## Density of states near the Fermi level and degree of spin polarisation near the Fermi level: results for crystals that contain palladium

Below are 12 crystals that contain palladium with their density of states near the Fermi level and degree of spin polarisation near the Fermi level. We computed them with PBEsol, using FLEUR MaX-R8.1. The structures were relaxed beforehand with PBE. Some of these crystals exist only on paper. The calculations do not show whether they can all be made.

\begin{tabular}{lrrr}
\hline
crystal & structure & DOS within 0.2 eV of the Fermi level (states/eV per atom) & degree of spin polarisation (\%) \\
\hline
Fe2PdPt & Pmmm & 0.691 & 49.48 \\
NiPd & P4/mmm & 1.698 & 76.58 \\
NdPd2As2 & I4/mmm & 3.490 & 89.23 \\
Ni2Pd & Immm & 1.706 & 81.71 \\
FeCo2Pd2 & I4/mmm & 0.879 & 67.26 \\
Mn3CoNiPd & P4mm & 0.528 & 11.23 \\
Co2PdRuGe2 & P-6m2 & 1.303 & 48.69 \\
MnFePd6 & P4/mmm & 0.760 & 10.75 \\
Fe3Co2Pd & P4/mmm & 0.688 & 56.40 \\
Fe3CoNiPd & P4mm & 1.116 & 73.10 \\
Fe3PdN & Pm-3m & 0.848 & 67.70 \\
Co3Ni3Pd2 & Pm & 1.276 & 76.13 \\
\hline
\end{tabular}

In most cases, the crystal with the higher degree of spin polarisation near the Fermi level also has the higher density of states near the Fermi level. Not all crystals follow this. Fe3PdN has a higher degree of spin polarisation near the Fermi level than Co2PdRuGe2, 67.70 % against 48.69 %. Its density of states near the Fermi level, 0.848 states/eV per atom, is still lower than the 1.303 states/eV per atom of Co2PdRuGe2. The degree of spin polarisation near the Fermi level is highest for NdPd2As2, with 89.23 %, and lowest for MnFePd6, with 10.75 %.